### Density and mean nearest-neighbour distance in crystals that contain cobalt, computed values

For 6 crystals that contain cobalt, density and mean nearest-neighbour distance were computed using PET-OMat-S in UPET, and the results are collected below. Mean atomic masses come from the formulas, not from the calculations.

```
crystal     structure  density (g/cm³)  mean atomic mass (u)  mean nearest-neighbour distance (Å)
FeCo3Ni3Pd      P-4m2              9.3                 64.39                                2.493
VCo2MoSi2        Fmm2              6.4                 53.49                                2.356
Co3NiSi4         P2_1              6.6                 43.48                                2.318
CoNiSi2Ge2     P4/mmm              6.2                 53.18                                2.375
V3Co2NiSi3       P3m1              5.6                 45.96                                2.335
MnZnGaCoN        Pmmm              7.2                 52.60                                2.105
```

A higher mean atomic mass tends to come with a larger mean nearest-neighbour distance in this set. VCo2MoSi2 and CoNiSi2Ge2 go against this: VCo2MoSi2 has the higher mean atomic mass (53.49 u against 53.18 u), yet its mean nearest-neighbour distance is smaller, 2.356 Å against 2.375 Å. Between MnZnGaCoN (2.105 Å) and FeCo3Ni3Pd (2.493 Å) lies the whole spread of mean nearest-neighbour distance in this table. Some of these crystals exist only on paper. Calculations like these cannot say which ones can be made.